### Computed formation energy and volume per atom in a set of crystals of three elements

The table below lists formation energy and volume per atom for 8 crystals of three elements, calculated with r2SCAN in the unnamed plane-wave code. Mean atomic masses follow from the formulas alone and are not part of the computed results.

| crystal | mean atomic mass (u) | formation energy (eV/atom) | volume per atom (Å³) |
|---|---|---|---|
| MgTaPt2 (P4/mmm) | 148.85 | -0.7991 | 15.823 |
| TiTaW (Imma) | 137.55 | -0.0049 | 16.980 |
| ScTl3C3 (P6_3/mmc) | 99.16 | 0.9698 | 17.056 |
| HfAgS2 (R3m) | 87.62 | -1.0987 | 19.180 |
| CoNiGe2 (Pmc2_1) | 65.72 | -0.1873 | 13.084 |
| BaNaP (P-62m) | 63.76 | -0.9809 | 28.477 |
| HfTiB2 (Pmn2_1) | 61.99 | -0.8139 | 11.788 |
| ZnBeS2 (Pmc2_1) | 34.63 | -1.0944 | 16.883 |

In this table the formation energy and the volume per atom show no clear relation.